Here the calculated mean nearest-neighbour distance and density are shown for 8 crystals that contain gold. The values come from EAM calculations carried out in LAMMPS. The mean atomic mass follows from the formula of each crystal, so it is known before any calculation is run.

<table>
<tr><th>crystal</th><th>structure</th><th>mean nearest-neighbour distance (Å)</th><th>density (g/cm³)</th><th>mean atomic mass (u)</th></tr>
<tr><td>NiAu</td><td>C2/m</td><td>2.594</td><td>15.15</td><td>127.8</td></tr>
<tr><td>Ni3Au</td><td>Cu3Au type</td><td>2.596</td><td>12.51</td><td>93.3</td></tr>
<tr><td>AuPd</td><td>P2/m</td><td>2.807</td><td>15.90</td><td>151.7</td></tr>
<tr><td>Co3Au5</td><td>P4mm</td><td>2.631</td><td>16.35</td><td>145.2</td></tr>
<tr><td>AgAuPb8</td><td>C222</td><td>2.993</td><td>10.97</td><td>196.2</td></tr>
<tr><td>AuMo</td><td>CsCl type</td><td>2.785</td><td>14.62</td><td>146.5</td></tr>
<tr><td>Cu5Au</td><td>P2/m</td><td>2.547</td><td>11.40</td><td>85.8</td></tr>
<tr><td>AuPd3Pt</td><td>Pmmm</td><td>2.738</td><td>15.59</td><td>142.3</td></tr>
</table>

As a general tendency, the mean nearest-neighbour distance and the mean atomic mass rise together: crystals whose mean nearest-neighbour distance is larger usually have a higher mean atomic mass. This does not hold for Ni3Au and NiAu. Although Ni3Au has the larger mean nearest-neighbour distance of the two (2.596 Å against 2.594 Å), its mean atomic mass is lower, at 93.3 u against 127.8 u. At 2.993 Å, the mean nearest-neighbour distance of AgAuPb8 is the largest in this set, while Cu5Au has the smallest mean nearest-neighbour distance, 2.547 Å.